Band gap, electron affinity and ionisation energy for a set of films with (110) faces

For 7 films with (110) faces, band gap, electron affinity and ionisation energy were computed at the PBE+rVV10L level using VASP and are summarized in the table. All structures had been relaxed with PBEsol prior to these calculations.

```
crystal	crystal structure	film	band gap (eV)	electron affinity (eV)	ionisation energy (eV)
BeSe(110)	zinc blende	3.6 Å	3.4	2.91	6.281
CoSbO4(110)	Imma	4.2 Å	0.5	5.20	5.730
InAlN2(110)	I-42d	8.3 Å	0.9	4.38	5.276
Pb3Te2Se(110)	I4/mmm	6.3 Å	1.0	3.38	4.354
Pb2SeS(110)	P4/mmm	6.0 Å	1.4	2.92	4.329
BaTe(110)	rock salt	12.3 Å	1.2	2.69	3.869
ScN(110)	rock salt	9.5 Å	0.4	3.03	3.414
```

The band gap of BeSe(110), 3.4 eV, is the maximum of the set. The minimum, 0.4 eV, belongs to ScN(110). The data show a general trend of band gap falling with increasing electron affinity. For InAlN2(110) and ScN(110) the trend does not hold: InAlN2(110) has the larger electron affinity (4.38 eV, 3.03 eV for ScN(110)), and its band gap of 0.9 eV is larger than the 0.4 eV of ScN(110). Averaged over the 3 crystals that contain selenium, the band gap is 1.9 eV. The other crystals average 0.8 eV. BeSe(110) and Pb2SeS(110) have nearly equal electron affinity (2.91 eV and 2.92 eV) but clearly different band gap (3.4 eV and 1.4 eV).